Calculations with PET-OMAD-S in UPET 0.3.1 give the elastic constant C11, minimum optical phonon frequency and transverse speed of sound listed below for 10 crystals of four elements.

```
crystal	structure	C11 (GPa)	min. optical phonon at Γ (cm⁻¹)	transverse speed of sound (km/s)
HgSnTeSe	P4/mmm	69	-29.76	1.57
ZnHgSeS	P3m1	80	22.03	1.77
Y3Sc2InSb6	P3m1	97	38.18	2.09
NaLiSc2Te4	P4/mmm	104	36.01	2.35
Ga3SbAsP	P3m1	110	46.51	2.58
Be2GeSnP4	I-4	127	110.36	3.65
BaCaPd4P4	I4/mmm	175	70.79	2.57
ZrAlWC	P-6m2	279	65.24	3.35
ScAl2InN4	R-3m	433	113.38	5.02
HfTiVN3	P-3m1	456	89.76	3.97
```

The table shows a tendency for the transverse speed of sound to be higher in crystals whose elastic constant C11 is higher. An exception is found in BaCaPd4P4 and Ga3SbAsP: although the elastic constant C11 of BaCaPd4P4 is higher (175 GPa against 110 GPa), its transverse speed of sound is lower than that of Ga3SbAsP (2.57 km/s against 2.58 km/s). Of all crystals listed, HfTiVN3 has the highest elastic constant C11 (456 GPa), while HgSnTeSe has the lowest (69 GPa).

In the table of phonon frequencies, a negative entry denotes an imaginary frequency. Such a frequency indicates that the structure is not stable in the form considered.